# Calculated formation energy, density and band gap for crystals of space group Cmmm

Formation energy, density and band gap were calculated for 11 crystals of space group Cmmm with WC in GPAW 26.7.0 and are collected below.

```
crystal    formation energy (eV/atom)  density (g/cm³)  band gap (eV)
SiGeO4                          -2.20            5.242           2.89
YTaO4                           -3.20            7.043           2.69
ScTaO4                          -3.21            6.790           2.54
TaAlO4                          -2.93            7.233           1.85
ScSbO4                          -2.41            5.410           1.66
ScPO4                           -2.51            4.050           1.22
ScAsO4                          -2.18            4.788           0.77
LiFeF4                          -2.36            3.449           0.57
TaWSi2Ge2                       -0.27           10.638           0.00
TiNb                             0.03            6.899           0.00
TiMo                            -0.09            7.720           0.00
```

- Replacing one element down its group does not move the band gap consistently: ScPO4 1.22 eV, ScAsO4 0.77 eV, ScSbO4 1.66 eV.
- Where the band gap is larger, the formation energy is mostly lower.
- Exception: SiGeO4 has the larger band gap (2.89 eV vs 1.85 eV for TaAlO4), but its formation energy is higher (-2.20 eV/atom vs -2.93 eV/atom).
- 7 crystals contain oxygen. Their mean band gap is 1.95 eV, against 0.14 eV for the rest.